### Calculated volume per atom, effective hole mass and band gap of crystals that contain caesium

For 9 crystals that contain caesium, the volume per atom, effective hole mass and band gap were computed with PBE. The program used was VASP. The table summarises the results.

| crystal | volume per atom (Å³) | hole mass (mₑ) | band gap (eV) |
|---|---|---|---|
| CsKSe3 (Cmc2_1) | 36.3 | 2.426 | 0.780 |
| Cs2Y2Cd2TeSe5 (Amm2) | 34.4 | 0.453 | 1.940 |
| Cs2Sn2I3Cl3 (P-4m2) | 43.5 | 0.094 | 0.759 |
| CsAg3O2 (P-3m1) | 27.7 | 0.768 | 1.381 |
| CsGeBr3 (cubic perovskite) | 35.6 | 0.082 | 0.777 |
| CsYSn2O6 (P4/mmm) | 14.0 | 1.753 | 0.785 |
| CsNaCl2 (Cmcm) | 32.4 | 1.605 | 4.674 |
| CsRbLu2Se4 (P1) | 30.9 | 0.406 | 1.961 |
| Cs4Sb3P3 (Cm) | 45.7 | 0.572 | 0.509 |

- The volume per atom ranges from 14.0 Å³ for CsYSn2O6 to 45.7 Å³ for Cs4Sb3P3.
- Broadly speaking, the volume per atom decreases as the band gap increases in this set, so that a larger band gap generally means a smaller volume per atom.
- The tendency does not hold for every pair. Compare CsNaCl2 and CsYSn2O6: CsNaCl2 has the larger band gap (4.674 eV against 0.785 eV), while its volume per atom is larger (32.4 Å³ against 14.0 Å³).
- A similar band gap does not imply a similar volume per atom, as CsGeBr3 (0.777 eV, 35.6 Å³) and CsYSn2O6 (0.785 eV, 14.0 Å³) show.